Calculations with LDA in FLEUR were carried out for 11 crystals that contain tin, and the resulting densities of states near the Fermi level are collected in the table. All structures were relaxed with PBEsol before these calculations were carried out. Unlike the other columns, the mean atomic mass is taken from the formula rather than from the calculations.

| crystal | DOS within 0.2 eV of the Fermi level (states/eV per atom) | mean atomic mass (u) |
|---|---|---|
| La6ZnSnC2 (P4/mmm) | 1.0 | 104 |
| CoCu2Sn (Pmmn) | 0.6 | 76 |
| AuSn8Sb (C222) | 0.5 | 127 |
| HgSnTeS (P4/mmm) | 0.4 | 120 |
| NiAg5Sn2 (Pm) | 0.4 | 104 |
| Zn3Au3GeSn (Pm) | 0.3 | 122 |
| CuAg5Sn2 (Pmm2) | 0.3 | 105 |
| TiNbSn2O6 (P4/mmm) | 0.3 | 47 |
| Cu2AuSn (Pmmn) | 0.3 | 111 |
| Sn5C3 (P-43m) | 0.2 | 79 |
| CdSn4Te5 (I4) | 0.1 | 123 |

The highest density of states near the Fermi level in the table is found for La6ZnSnC2 (1.0 states/eV per atom), and the lowest density of states near the Fermi level for CdSn4Te5 (0.1 states/eV per atom). Within this table, mean atomic mass cannot be predicted from density of states near the Fermi level in any evident way.